The table lists the density, mean nearest-neighbour distance, minimum optical phonon frequency and maximum zone-centre phonon frequency without LO shift of 10 crystals that contain silicon, which I calculated with PBE in CP2K.

<table>
<tr><th>crystal</th><th>structure</th><th>density (g/cm³)</th><th>mean nearest-neighbour distance (Å)</th><th>min. optical phonon at Γ (cm⁻¹)</th><th>max. phonon at Γ, no LO shift (cm⁻¹)</th></tr>
<tr><td>ZrHfSi2S8</td><td>I-4m2</td><td>3.81</td><td>2.22</td><td>−59.11</td><td>568</td></tr>
<tr><td>ZrCoSi2</td><td>P4/mmm</td><td>5.96</td><td>2.72</td><td>−67.38</td><td>375</td></tr>
<tr><td>HfSiSnC</td><td>Pmm2</td><td>7.46</td><td>2.19</td><td>58.28</td><td>799</td></tr>
<tr><td>CoPt2Si6</td><td>I4/mmm</td><td>7.55</td><td>2.42</td><td>80.44</td><td>402</td></tr>
<tr><td>Si2SnC3</td><td>P3m1</td><td>4.55</td><td>1.84</td><td>124.57</td><td>865</td></tr>
<tr><td>LuCo2SiGe</td><td>I4mm</td><td>8.84</td><td>2.41</td><td>133.39</td><td>407</td></tr>
<tr><td>HfSiS</td><td>P4/nmm</td><td>7.94</td><td>2.60</td><td>94.91</td><td>350</td></tr>
<tr><td>Si5Sn3</td><td>Pm</td><td>3.98</td><td>2.46</td><td>54.63</td><td>448</td></tr>
<tr><td>Pt2Si3</td><td>P6_3/mmc</td><td>9.68</td><td>2.48</td><td>−27.77</td><td>340</td></tr>
<tr><td>HgSiAsN</td><td>P3m1</td><td>6.77</td><td>2.04</td><td>53.39</td><td>874</td></tr>
</table>

Most crystals with a larger mean nearest-neighbour distance have a lower maximum zone-centre phonon frequency without LO shift. ZrCoSi2 and Pt2Si3 go against this. ZrCoSi2 has the larger mean nearest-neighbour distance of the two (2.72 Å against 2.48 Å), but its maximum zone-centre phonon frequency without LO shift of 375 cm⁻¹ is higher than the 340 cm⁻¹ of Pt2Si3. With a mean nearest-neighbour distance of 2.22 Å for ZrHfSi2S8 and 2.19 Å for HfSiSnC, the two are close, yet the maximum zone-centre phonon frequency without LO shift differs clearly: 568 cm⁻¹ against 799 cm⁻¹. Where the table gives a negative phonon frequency, the frequency is in fact imaginary, which tells me the structure is not stable in this form.